## Table of work function, density of states near the Fermi level and surface energy for films with (001) faces that contain germanium

The table holds the work function, density of states near the Fermi level and surface energy of 13 films with (001) faces that contain germanium. All values are my own calculations with r2SCAN, run in the unnamed plane-wave code.

| crystal | crystal structure | film | work function (eV) | DOS within 0.2 eV of the Fermi level (states/eV per atom) | surface energy (J/m²) |
|---|---|---|---|---|---|
| HfCo4Ge6(001) | I-42m | 8.5 Å | 5.060 | 0.5 | 1.3 |
| NiPtSiGe(001) | P2_1 | 14.1 Å | 4.865 | 0.3 | 1.2 |
| CoIrSiGe(001) | P2_1 | 14.1 Å | 4.734 | 0.6 | 1.4 |
| Ni2SiGe(001) | P2_1 | 9.2 Å | 4.630 | 0.3 | 0.7 |
| NiPdSiGe(001) | P2_1 | 11.1 Å | 4.552 | 0.4 | 1.0 |
| RhGe(001) | P2_13 | 12.1 Å | 4.552 | 0.5 | 1.3 |
| NiGe(001) | Pnma | 5.7 Å | 4.503 | 0.5 | 1.5 |
| WGe(001) | P2_13 | 10.0 Å | 4.422 | 0.5 | 1.8 |
| NiPdGe(001) | P4/nmm | 18.6 Å | 4.392 | 0.2 | 1.2 |
| Ta2NbSi2Ge4(001) | C222 | 13.4 Å | 4.391 | 0.6 | 1.9 |
| YGe3(001) | Cmcm | 7.8 Å | 4.200 | 0.4 | 0.9 |
| TiSiGe(001) | C2/c | 4.3 Å | 3.757 | 0.5 | 1.6 |
| ThGe2(001) | Cmcm | 7.9 Å | 3.732 | 0.4 | 1.0 |

In this set the surface energy is lowest for Ni2SiGe(001) (0.7 J/m²) and highest for Ta2NbSi2Ge4(001) (1.9 J/m²). Where the density of states near the Fermi level is higher, the surface energy tends to be higher too, with some exceptions. YGe3(001) does not fit this: its density of states near the Fermi level is higher than that of NiPdGe(001) (0.4 states/eV per atom against 0.2 states/eV per atom), yet its surface energy is lower (0.9 J/m² against 1.2 J/m²). A further exception appears when I compare CoIrSiGe(001) with WGe(001). CoIrSiGe(001) has the higher density of states near the Fermi level of the two, 0.6 states/eV per atom against 0.5 states/eV per atom, yet the surface energy of CoIrSiGe(001) is lower, with 1.4 J/m² against 1.8 J/m² for WGe(001).